The calculations cover 10 crystals that contain gallium. They were run with HSE06 in the unnamed code. The table collects the resulting band gap and volume per atom. The column for mean atomic mass comes from the chemical formula alone.

```
crystal	band gap (eV)	volume per atom (Å³)	mean atomic mass (u)
InGaZnO4 (R3m)	3.0	11.655	44.8
Li3AlGa2O6 (Cm)	2.8	10.561	23.6
Ba2NbGaO6 (P4/mmm)	2.1	13.174	53.3
Ga4InP5 (R3m)	2.0	21.426	54.9
GaN (rock salt)	1.9	9.321	41.9
Ga4SbAs3 (Cm)	0.5	24.395	78.2
GaBi (zinc blende)	0.0	32.064	139.4
GaP (rock salt)	0.0	16.718	50.3
GaBi (rock salt)	0.0	26.012	139.4
Ga2BiSb (P-4m2)	0.0	30.445	117.5
```

A larger band gap usually means a smaller volume per atom in this table. The link is a tendency, not an exact one. InGaZnO4 and GaN do not fit the tendency. InGaZnO4 has a larger band gap (3.0 eV, against 1.9 eV for GaN). Its volume per atom is larger all the same (11.655 Å³, against 9.321 Å³). We see the same break with Ga4SbAs3 and GaP. For Ga4SbAs3, the band gap is 0.5 eV. For GaP, it is 0.0 eV. So Ga4SbAs3 has the larger band gap of the two. Still, its volume per atom is larger: 24.395 Å³ for Ga4SbAs3 and 16.718 Å³ for GaP. Consider the 3 crystals that contain oxygen. Their band gap averages 2.6 eV. For all other crystals, the average is 0.6 eV.